Calculated static permittivity, maximum zone-centre phonon frequency without LO shift and elastic constant C44 of crystals of two elements

The table lists 9 crystals of two elements with their static permittivity, maximum zone-centre phonon frequency without LO shift and elastic constant C44. All values were calculated with PBEsol in Quantum ESPRESSO.

```
crystal,structure,static relative permittivity,"max. phonon at Γ, no LO shift (cm⁻¹)",C44 (GPa)
Be2C,antifluorite,14.4,711.4,213.08
BeO,P4_2/mnm,6.9,974.7,129.00
CsAu,CsCl type,9.7,60.0,11.14
LiF,wurtzite,4.4,530.9,24.29
LiCl,rock salt,11.5,206.4,25.50
GeO2,P4_12_12,5.7,909.3,43.45
SiO2,P4_12_12,4.1,1180.2,70.14
CsI,CsCl type,7.8,58.3,7.19
BAs,wurtzite,9.8,702.0,107.00
```

A higher elastic constant C44 tends to go with a higher maximum zone-centre phonon frequency without LO shift. The rule does not hold for every pair. Be2C and SiO2 form an exception. The elastic constant C44 of Be2C is 213.08 GPa, against 70.14 GPa for SiO2. The maximum zone-centre phonon frequency without LO shift of Be2C is 711.4 cm⁻¹, which is lower than the 1180.2 cm⁻¹ of SiO2. Among these crystals, the elastic constant C44 is highest for Be2C (213.08 GPa). It is lowest for CsI (7.19 GPa).